The elastic constant C11, density and lattice parameter a reported here for 19 crystals of space group R3m are calculated values. They were obtained with UPET 0.3.1, using PET-MAD-S 1.6+D3(BJ).

| crystal | C11 (GPa) | density (g/cm³) | a (Å) |
|---|---|---|---|
| Lu2ScInN4 | 378.4 | 9.50 | 3.277 |
| AlGa3TlN5 | 316.9 | 6.98 | 3.227 |
| ZnGeN2 | 311.9 | 6.05 | 3.166 |
| Sc4GaN5 | 236.2 | 3.88 | 3.379 |
| Ga5AsP4 | 150.7 | 4.46 | 3.862 |
| Zn3Be2SeS4 | 133.9 | 3.93 | 3.680 |
| ZnS | 126.2 | 4.19 | 3.789 |
| Ga3In2As4P | 113.7 | 5.29 | 4.083 |
| AlGa3TlAs5 | 113.2 | 5.66 | 4.064 |
| CsLaNF | 109.8 | 5.71 | 3.827 |
| LiBiNF | 102.9 | 7.28 | 3.332 |
| In8As5P3 | 101.5 | 5.33 | 4.238 |
| CdHgPCl | 83.9 | 5.76 | 4.268 |
| Cd3Hg2Se2S3 | 78.4 | 6.19 | 4.221 |
| SnPbP2 | 75.6 | 5.18 | 3.997 |
| Zn2Cd3Te3S2 | 72.2 | 5.44 | 4.269 |
| LiGaTeS | 70.8 | 4.01 | 4.085 |
| ZnCdAsI | 68.4 | 5.24 | 4.417 |
| Bi3SbTe3Se3 | 68.0 | 7.30 | 4.245 |

With 378.4 GPa, Lu2ScInN4 has the highest elastic constant C11 of all crystals in the table, whereas the elastic constant C11 of Bi3SbTe3Se3 is lowest, at 68.0 GPa. In general, a higher elastic constant C11 is accompanied by a smaller lattice parameter a. An exception to this trend is Ga5AsP4: its elastic constant C11 is higher than that of LiBiNF (150.7 GPa vs 102.9 GPa), yet its lattice parameter a is larger (3.862 Å vs 3.332 Å). LiBiNF and In8As5P3 have nearly the same elastic constant C11 (102.9 GPa and 101.5 GPa), but their lattice parameters a differ clearly (3.332 Å and 4.238 Å).